Point defects in crystals that contain indium and their outward shift of the neighbours, maximum shift of a host atom and defect formation energy

For 7 point defects in crystals that contain indium, the table gives the outward shift of the neighbours, maximum shift of a host atom and defect formation energy. The calculations used PET-MAD-S 1.6 as implemented in UPET 0.3.1.

```
crystal     crystal structure                                     defect  mean outward shift of neighbours (Å)  max. shift of a host atom (Å)  defect formation energy (eV)
In4SbAs2P                 R3m         P-on-Sb antisite, cell of 32 atoms                                -0.180                          0.216                        -0.330
LiInAg2               Heusler               In vacancy, cell of 31 atoms                                -0.190                          0.190                         1.492
GaInAsN                   R3m        Ga-on-In antisite, cell of 28 atoms                                -0.175                          0.176                         0.167
AlInCu2Se4                I-4               In vacancy, cell of 31 atoms                                -0.165                          0.166                         2.560
AlGa2InSb4                 Cm        Ga-on-Al antisite, cell of 32 atoms                                -0.004                          0.009                         0.053
In4AsP3                  Amm2  P vacancy (site 1 of 2), cell of 31 atoms                                -0.173                          0.556                         2.546
In2S3                    R-3c                S vacancy, cell of 29 atoms                                -0.199                          0.648                         1.221
```

The maximum shift of a host atom tends to fall as the outward shift of the neighbours rises. For the P vacancy in In4AsP3 and the In vacancy in LiInAg2 the order is not as expected. The P vacancy in In4AsP3 has a larger outward shift of the neighbours (-0.173 Å against -0.190 Å) and a larger maximum shift of a host atom (0.556 Å against 0.190 Å). The largest maximum shift of a host atom in the table is that of the S vacancy in In2S3, 0.648 Å. The smallest is that of the Ga-on-Al antisite in AlGa2InSb4, 0.009 Å. All defects are neutral, and their energies refer to exchange of atoms with the pure elements.